8 crystals that contain tungsten listed. Their band gaps were calculated with LDA, run in VASP 6.6.1. Crystal structures: relaxed with rVV10 first. The values here were calculated on those. Mean atomic mass is not a calculated result. It follows from the formula.

| crystal | structure | mean atomic mass (u) | band gap (eV) |
|---|---|---|---|
| WTeSe | P6_3mc | 130 | 0.775 |
| W2TeSe3 | Imm2 | 122 | 0.892 |
| WMo3Te6Se2 | P3m1 | 116 | 0.226 |
| WMo3Te6Se2 | Imm2 | 116 | 0.709 |
| Ta2W2Se5S3 | P3m1 | 102 | 0.000 |
| In8WSe6S | P3m1 | 101 | 0.000 |
| ReW2SnS8 | P3m1 | 77 | 0.000 |
| ReW2MoS8 | P3m1 | 76 | 0.000 |

Split the table. The 4 crystals that contain sulfur have a mean band gap of 0.000 eV. The remaining ones have 0.650 eV. Most crystals here follow one pattern. The higher the mean atomic mass, the larger the band gap. A few break it. Compare WTeSe and W2TeSe3. WTeSe has the higher mean atomic mass, 130 u against 122 u. But its band gap is smaller, 0.775 eV against 0.892 eV.